### Calculated surface energy and mean nearest-neighbour distance of films with (010) faces

For 11 films with (010) faces, the surface energy and mean nearest-neighbour distance were calculated with PET-MAD-S 1.6 in UPET. The values are collected in the following table.

```
crystal         crystal structure    film  surface energy (J/m²)  mean nearest-neighbour distance (Å)
LiC(010)                     Immm  12.1 Å                   0.96                               1.7229
HfMoO5(010)                    Cm   7.7 Å                   0.34                               1.8524
ZrO2(010)                  P2_1/c  10.4 Å                   2.57                               2.0372
RhSi(010)                  P2_1/c   9.2 Å                   1.87                               2.3648
Al6SbAsP4(010)                 Cm   6.0 Å                   1.00                               2.3725
Al2SbP(010)                    Cm   4.1 Å                   0.59                               2.3831
AlGaIn2P4(010)                 Cm  10.0 Å                   0.80                               2.3948
PtSi(010)                    Pnma   3.6 Å                   1.24                               2.4295
In3SbP2(010)                 Imm2  12.9 Å                   0.72                               2.5877
NbW(010)                     Cmmm  13.5 Å                   2.79                               2.7409
K2SiPbTe4(010)               C2/m  10.5 Å                   0.02                               2.9295
```

The surface energy ranges from 0.02 J/m² for K2SiPbTe4(010) to 2.79 J/m² for NbW(010). Knowing the mean nearest-neighbour distance of a crystal in this table gives no clear indication of its surface energy. With a mean nearest-neighbour distance of 2.3648 Å for RhSi(010) and 2.3831 Å for Al2SbP(010), the two crystals are almost equal in this respect. Their surface energy, however, is 1.87 J/m² and 0.59 J/m².